## Calculated static permittivity, refractive index, Young's modulus and birefringence for crystals that contain oxygen

Below, the static permittivity, refractive index, Young's modulus and birefringence are listed for 7 crystals that contain oxygen. These values were obtained from calculations with PBEsol in the unnamed code.

```
crystal	static relative permittivity	long-wavelength refractive index	Young's modulus (GPa)	birefringence, extraordinary less ordinary index
SrO (NiAs type)	14.87	2.00	122.86	0.051
LiTaO3 (R3c)	40.89	2.26	216.35	0.024
Be4Se3O (P-43m)	9.79	2.48	161.89	0.000
Zn4Si3GeO12 (R3)	21.21	2.06	338.11	-0.026
Lu2MgHfO6 (R3)	15.01	2.05	188.20	-0.058
ThHf2O6 (P-31m)	23.14	2.14	187.66	-0.120
Mg2HfTiO6 (R3)	16.96	2.10	208.86	-0.210
```

The highest Young's modulus in the table is found for Zn4Si3GeO12 (338.11 GPa), and the lowest for SrO (122.86 GPa). Where the static permittivity is higher, the Young's modulus is mostly higher too. Against this tendency, ThHf2O6 has a higher static permittivity than Mg2HfTiO6 (23.14 against 16.96) and still a lower Young's modulus (187.66 GPa against 208.86 GPa).